Formation energy and mean nearest-neighbour distance of crystals of space group Cm that contain sulfur

Using UPET, I obtained the formation energy and mean nearest-neighbour distance of 12 crystals of space group Cm that contain sulfur at the PET-MAD-S 1.6+D3(BJ) level. These calculated values are listed in the table.

| crystal | formation energy (eV/atom) | mean nearest-neighbour distance (Å) |
|---|---|---|
| Hf2SeS3 | -1.81 | 2.56 |
| Hf4PtSe2S8 | -1.52 | 2.51 |
| MgCdTeS | -1.02 | 2.55 |
| Cd6TeSe2S3 | -0.75 | 2.58 |
| In2SeS | -0.71 | 2.55 |
| In4Se3S | -0.69 | 2.60 |
| AlGa2Tl3Se3S3 | -0.51 | 2.51 |
| Sn4Se5S3 | -0.49 | 2.64 |
| Bi4TeSe3S2 | -0.45 | 2.89 |
| Bi2Sb2Se3S3 | -0.40 | 2.79 |
| GeSn2Se4S2 | -0.38 | 2.57 |
| Hg4Se3S | -0.25 | 2.46 |

Knowing the formation energy of a crystal here gives no clear indication of its mean nearest-neighbour distance.